Lattice parameter a and basal-plane lattice thermal conductivity at 300 K of crystals of space group P3m1 that contain phosphorus

This section treats 9 crystals of space group P3m1 that contain phosphorus. The table gives their lattice parameter a and basal-plane lattice thermal conductivity at 300 K, each computed with PET-MAD-S 1.6 in UPET 0.3.1.

<table>
<tr><th>crystal</th><th>a (Å)</th><th>basal-plane lattice thermal conductivity at 300 K (W/(m K))</th></tr>
<tr><td>In3SbAsP</td><td>4.3570</td><td>12.6</td></tr>
<tr><td>ScAlP2</td><td>4.0232</td><td>15.2</td></tr>
<tr><td>Ga2InAs2P</td><td>4.0540</td><td>18.7</td></tr>
<tr><td>AlGa5As2P4</td><td>3.8938</td><td>33.0</td></tr>
<tr><td>GaIn2P3</td><td>4.0673</td><td>38.0</td></tr>
<tr><td>GaIn5P6</td><td>4.1097</td><td>40.7</td></tr>
<tr><td>AlGa2InP4</td><td>3.9246</td><td>45.0</td></tr>
<tr><td>AlGa2P3</td><td>3.8596</td><td>54.6</td></tr>
<tr><td>Al2BSbP2</td><td>3.8126</td><td>74.3</td></tr>
</table>

For the lattice parameter a, In3SbAsP marks the upper end of the table at 4.3570 Å, and Al2BSbP2 marks the lower end at 3.8126 Å. On the whole, the basal-plane lattice thermal conductivity at 300 K falls as the lattice parameter a rises, although the trend admits exceptions. One exception concerns GaIn5P6 and ScAlP2: GaIn5P6 has the larger lattice parameter a, 4.1097 Å compared with 4.0232 Å, but its basal-plane lattice thermal conductivity at 300 K, 40.7 W/(m K), is higher than the 15.2 W/(m K) of ScAlP2.